Crystals of space group R-3m and their calculated density and volume per atom

These 9 crystals of space group R-3m are listed with their density and volume per atom, which we calculated with PBE in the unnamed code. No calculation is needed for the mean atomic mass, since the formula fixes it.

```
crystal   density (g/cm³)  volume per atom (Å³)  mean atomic mass (u)
KAl                   1.7                 31.40                 33.04
Mg5Te2                3.5                 25.69                 53.82
Li3Mg3H2              1.1                 17.42                 11.97
TaCuP2                7.2                 17.64                 76.61
Se2O                  5.9                 16.42                 57.98
AsSe2                 5.2                 24.64                 77.62
Ti3H2                 4.4                 10.95                 29.12
Se                    5.8                 22.65                 78.97
Os                   22.0                 14.33                190.23
```

- Crystals with a higher density tend to have a higher mean atomic mass as well, though not in every case.
- TaCuP2 breaks this: its density is higher than that of Se, 7.2 g/cm³ against 5.8 g/cm³, yet its mean atomic mass is lower, 76.61 u against 78.97 u.
- Why is Se less dense than TaCuP2 when its atoms are heavier? Density is mean atomic mass over volume per atom. The volume per atom of Se is 22.65 Å³, against 17.64 Å³ for TaCuP2, and that more than cancels the extra mass.
- Looking at density, the range runs from 1.1 g/cm³ for Li3Mg3H2 up to 22.0 g/cm³ for Os.